### Computed band gap and formation energy for crystals that contain selenium

This section records the band gap and formation energy calculated for 8 crystals that contain selenium. All values came from PBEsol calculations carried out in Quantum ESPRESSO.

```
crystal      structure  band gap (eV)  formation energy (eV/atom)
Sb2TeSeS        P2_1/m          0.000                     −0.2052
GaNi4CuSe8       F-43m          0.000                     −0.3136
Sn4TeSe3          R-3m          0.000                     −0.4032
LiInSe            C2/m          0.000                     −0.4969
TiNbV2Se8         Cmm2          0.000                     −0.6942
Na2MgSeS    I2_12_12_1          2.408                     −1.0786
YAlSe3            Imma          0.575                     −1.2043
LaSeO             Cmce          0.418                     −2.6406
```

The table showed a tendency for the band gap to be smaller in crystals where the formation energy was higher. This tendency did not hold for Na2MgSeS and LaSeO. Although Na2MgSeS had the higher formation energy (−1.0786 eV/atom against −2.6406 eV/atom), its band gap of 2.408 eV was larger than the 0.418 eV of LaSeO.

Band gaps calculated with PBEsol are usually smaller than measured ones.